Calculations with r2SCAN+rVV10 in VASP supply the minimum direct gap and volume per atom of the 8 crystals of four elements shown below.

| crystal | minimum direct gap (eV) | volume per atom (Å³) |
|---|---|---|
| YPbPI2 (P-6m2) | 1.102 | 42.991 |
| GeBi4Te6S (P-3m1) | 0.583 | 32.273 |
| Cs2CaH2Cl2 (P4/mmm) | 4.344 | 30.782 |
| Sc6Sn3Te11Se (Cm) | 0.808 | 30.508 |
| WMo3Te6S2 (Imm2) | 0.644 | 24.101 |
| Al3PSeS2 (Cm) | 2.152 | 23.060 |
| Ga3B5P2N6 (P3m1) | 0.197 | 13.284 |
| BaLi2Ta2O7 (I4/mmm) | 3.015 | 11.907 |

The values of minimum direct gap lie between 0.197 eV, found for Ga3B5P2N6, and 4.344 eV, found for Cs2CaH2Cl2. Comparison of the minimum direct gap with the volume per atom reveals no consistent tendency in either direction. Taking separately the 3 crystals that contain tellurium, one obtains a mean minimum direct gap of 0.678 eV. The remaining crystals give 2.162 eV.